Calculated volume per atom and density of crystals of space group Cm

The table below lists the volume per atom and density of 14 crystals of space group Cm, calculated with r2SCAN+D4 in the unnamed plane-wave code. Mean atomic masses were obtained from the formulas, not from the calculations.

```
crystal         volume per atom (Å³)  mean atomic mass (u)  density (g/cm³)
AlGa2Cd3Bi3Te3                33.204                126.12            6.307
CdBrCl                        27.392                 75.92            4.603
Al2GaTl3TeSe5                 28.982                104.94            6.013
Al3Tl3TeSe5                   29.104                101.38            5.784
AlGa2Tl3TeSe5                 28.881                108.50            6.239
In6Te2SeS3                    30.386                 93.27            5.097
Al3InN4                       11.525                 31.47            4.535
InAlN2                        12.715                 42.45            5.544
AlGa3O6                       10.081                 33.21            5.471
Zn2AlAgS3O                    17.813                 47.22            4.402
In6TeSe2S3                    29.375                 89.22            5.043
AlInSe2                       26.930                 74.94            4.621
Ba4Cu2Se3O3                   23.431                 80.11            5.677
AlGaIn2P4                     22.680                 56.28            4.120
```

In general, a higher mean atomic mass goes with a higher density in this table, though not in every case. One case against the tendency: CdBrCl, with a higher mean atomic mass than InAlN2 (75.92 u against 42.45 u), has a density of 4.603 g/cm³, which is lower than the 5.544 g/cm³ of InAlN2. The lower density of CdBrCl comes from its volume per atom, 27.392 Å³ compared with 12.715 Å³ for InAlN2. This outweighs its heavier atoms. Split by whether they contain thallium, the crystals give mean values of density of 6.012 g/cm³ for the 3 that do and 5.038 g/cm³ for those that do not.